Calculated minimum direct gap and ionisation energy of films with (110) faces that contain phosphorus

I run PBE calculations in CP2K 2026.2 for 13 films with (110) faces that contain phosphorus, and the table shows the resulting minimum direct gap and ionisation energy. I relaxed the crystal structures beforehand with PBEsol, a different method from the one behind these values.

```
crystal        crystal structure                     film  minimum direct gap (eV)  ionisation energy (eV)
In3As2P(110)                   –   13 Å, P at the surface                    0.593                   4.974
GaP(110)             zinc blende                   15.4 Å                    1.752                   5.338
AlP(110)                       –   10 Å, P at the surface                    1.261                   5.933
InP(110)             zinc blende                    4.2 Å                    1.949                   5.532
BP(110)              zinc blende                   11.2 Å                    1.141                   5.523
AlGaInP3(110)             C222_1                   15.9 Å                    1.011                   5.219
Mg2P2O7(110)                C2/m                   10.0 Å                    4.930                   7.318
SrCaPBr(110)              P4/mmm                    9.2 Å                    0.862                   3.345
GaAlP2(110)                I-42d                    7.7 Å                    1.711                   5.591
Al5P3N2(110)                   –   10 Å, N at the surface                    0.388                   4.793
In5As3P2(110)                  –   11 Å, P at the surface                    0.683                   5.018
Al5As2P3(110)                  –  10 Å, As at the surface                    1.322                   5.533
GaInP2(110)                I-42d                    6.0 Å                    0.837                   5.367
```

As a rule, though not a strict one, a crystal with a higher ionisation energy also has a larger minimum direct gap. Compare AlP(110) with GaP(110). The ionisation energy is 5.933 eV for AlP(110) and 5.338 eV for GaP(110). The minimum direct gap is 1.261 eV and 1.752 eV. So AlP(110) has the higher ionisation energy and yet the smaller minimum direct gap.